Densities of states near the Fermi level of crystals that contain gallium

r2SCAN+rVV10 calculations in VASP gave the densities of states near the Fermi level listed here for 12 crystals that contain gallium. All structures had been relaxed with PBEsol first. The mean atomic mass is not a calculated result but follows from the formula.

\begin{tabular}{lrrr}
\hline
crystal & structure & DOS within 0.2 eV of the Fermi level (states/eV per atom) & mean atomic mass (u) \\
\hline
AlGaCu & Fmmm & 0.318 & 53.4 \\
GaB3Sb2N2 & P3m1 & 0.155 & 46.7 \\
Ga3Sb2N & I-4m2 & 0.304 & 77.8 \\
AlGaTe3 & Imma & 0.262 & 95.9 \\
Ga4SiPb & R3m & 0.394 & 85.7 \\
GaIn3Sb3N & Pmm2 & 0.172 & 99.2 \\
Ga4In & P4/nbm & 0.359 & 78.7 \\
GaIn2SbAs2 & P3m1 & 0.047 & 95.2 \\
LiGa3Hg3Bi & P4mm & 0.354 & 128.4 \\
GaTlSb2 & P4/mmm & 0.459 & 129.4 \\
Ga4Pb & P4/nbm & 0.428 & 97.2 \\
SrGaCO2 & P4/mmm & 0.629 & 40.3 \\
\hline
\end{tabular}

These data show no clear trend of mean atomic mass with density of states near the Fermi level. The density of states near the Fermi level hardly separates Ga4In (0.359 states/eV per atom) from LiGa3Hg3Bi (0.354 states/eV per atom), but the mean atomic mass does: 78.7 u against 128.4 u. Of all entries, SrGaCO2 has the highest density of states near the Fermi level, at 0.629 states/eV per atom, while GaIn2SbAs2 has the lowest, at 0.047 states/eV per atom.